## Comparing mean nearest-neighbour distance, formation energy and lattice parameter c across crystals of space group Cmc2_1 that contain nitrogen

We calculated the mean nearest-neighbour distance, formation energy and lattice parameter c of 6 crystals of space group Cmc2_1 that contain nitrogen with PET-OMat-S+D3(BJ). The calculations were run in UPET. The results are in the table. Unlike the other columns, the mean atomic mass is not calculated. It is taken from the formula.

```
crystal,mean nearest-neighbour distance (Å),formation energy (eV/atom),c (Å),mean atomic mass (u)
Al3BN4,1.727,-1.319,4.7205,18.5
In2BN3,1.783,-0.273,5.0216,47.1
In3BN4,1.855,-0.072,5.1178,51.4
AlIn2N3,1.985,-0.541,5.4584,49.8
GaIn2N3,2.029,-0.227,5.5411,56.9
ScIn2N3,2.120,-0.621,5.6186,52.8
```

If we sort the crystals by mean nearest-neighbour distance, they come in the same order as when sorted by lattice parameter c. There is no exception. In the table, the lattice parameter c ranges from 4.7205 Å for Al3BN4 to 5.6186 Å for ScIn2N3. So ScIn2N3 has the largest lattice parameter c and Al3BN4 the smallest lattice parameter c. Taking only the 3 crystals that contain boron, the mean lattice parameter c is 4.9533 Å. Taking all the others, it is 5.5394 Å.